The table lists the band gaps of 14 crystals that contain aluminium, calculated with TASK in VASP. The calculations start from structures previously relaxed with r2SCAN. The mean atomic mass follows from the formula alone and does not depend on the calculations.

| crystal | structure | mean atomic mass (u) | band gap (eV) |
|---|---|---|---|
| Al2BP3 | I-4m2 | 26 | 1.5 |
| NaAlS2 | I-42d | 29 | 5.8 |
| AlGaO3 | R3c | 29 | 5.9 |
| BaTiAl2O6 | P4/mmm | 34 | 0.7 |
| AlAgO2 | R-3m | 42 | 2.3 |
| Al2GaAg3O6 | C2/m | 45 | 2.2 |
| AlGaAg2O4 | P-3m1 | 47 | 2.0 |
| Al5GaAs6 | P3m1 | 55 | 2.3 |
| AlGaFe2Co4 | P4/nmm | 56 | 0.0 |
| AlGa8Ni6 | R-3 | 62 | 0.0 |
| AlRu | CsCl type | 64 | 0.0 |
| Al4RuOs | P2_1/c | 67 | 0.0 |
| Al4RuOs | Pmc2_1 | 67 | 0.0 |
| Al2Ga2Sb3P | Cmm2 | 74 | 1.0 |

The 3 crystals that contain ruthenium have a mean band gap of 0.0 eV, compared with 2.2 eV for the others. Where the band gap is larger, the mean atomic mass is usually lower. The trend does not hold for Al5GaAs6 and BaTiAl2O6. Although the band gap of Al5GaAs6 is larger (2.3 eV compared with 0.7 eV), its mean atomic mass is higher, at 55 u against 34 u.